Computed density, formation energy and mean nearest-neighbour distance for a set of crystals of four elements

For 8 crystals of four elements, the density, formation energy and mean nearest-neighbour distance were determined by calculation. The method was r2SCAN+rVV10 and the code was VASP.

| crystal | structure | density (g/cm³) | formation energy (eV/atom) | mean nearest-neighbour distance (Å) |
|---|---|---|---|---|
| GaGeBi3Se7 | P3m1 | 6.950 | -0.3787 | 2.7835 |
| ZrHfTi2O8 | P422 | 6.582 | -3.6452 | 1.9199 |
| InGeSbTe4 | R3m | 6.390 | -0.1902 | 2.9478 |
| GaGe2SbTe5 | P3m1 | 6.373 | -0.1033 | 2.9041 |
| GeSb4Te6S | P-3m1 | 6.147 | -0.1467 | 2.9669 |
| Ge2BiSb3Se8 | Pm | 5.876 | -0.0821 | 2.6211 |
| Ti2MoSn2Se10 | C2 | 5.694 | -0.7390 | 2.5752 |
| AlGa2SbN2 | P3m1 | 5.413 | -0.5355 | 2.0653 |

Of the crystals considered, Ge2BiSb3Se8 has the highest formation energy, at -0.0821 eV/atom, whereas ZrHfTi2O8 has the lowest, at -3.6452 eV/atom. In broad terms, the formation energy tends to be higher where the mean nearest-neighbour distance is larger. InGeSbTe4 and Ge2BiSb3Se8 run counter to this tendency. The mean nearest-neighbour distance of InGeSbTe4 (2.9478 Å) exceeds that of Ge2BiSb3Se8 (2.6211 Å), whereas the formation energy of InGeSbTe4 (-0.1902 eV/atom) is lower than that of Ge2BiSb3Se8 (-0.0821 eV/atom). The mean formation energy is -0.1802 eV/atom for the 5 crystals that contain germanium and -1.6399 eV/atom for all others.